A table of effective hole mass and lattice parameter b for crystals of space group P1 that contain oxygen

The table below lists the effective hole mass and lattice parameter b of 9 crystals of space group P1 that contain oxygen, all calculated with r2SCAN in VASP 6.6.1.

| crystal | hole mass (mₑ) | b (Å) |
|---|---|---|
| Zn3CdSi2Ge2O12 | 2.185 | 5.045 |
| HfSi2GeO8 | 3.195 | 5.123 |
| HfTi7O16 | 1.588 | 5.494 |
| Li4AlGa3O8 | 1.306 | 5.368 |
| SiGeS3O | 1.406 | 5.663 |
| Zn2Ag4Si2S5O3 | 1.274 | 6.168 |
| ZnCd3Si2Ge2O12 | 1.747 | 5.132 |
| MgZnCd2O4 | 0.631 | 6.725 |
| Ta2SbAsO8 | 1.217 | 5.544 |

HfSi2GeO8 has the largest effective hole mass in the table, 3.195 mₑ, while MgZnCd2O4 has the smallest, 0.631 mₑ. The table shows an opposing tendency: a larger effective hole mass usually goes with a smaller lattice parameter b.

The trend does not hold for HfSi2GeO8 and Zn3CdSi2Ge2O12. The effective hole mass of HfSi2GeO8 (3.195 mₑ) exceeds that of Zn3CdSi2Ge2O12 (2.185 mₑ), while the lattice parameter b of HfSi2GeO8 (5.123 Å) is larger than the 5.045 Å of Zn3CdSi2Ge2O12. The 4 crystals that contain germanium have a mean effective hole mass of 2.133 mₑ, while the others average 1.203 mₑ.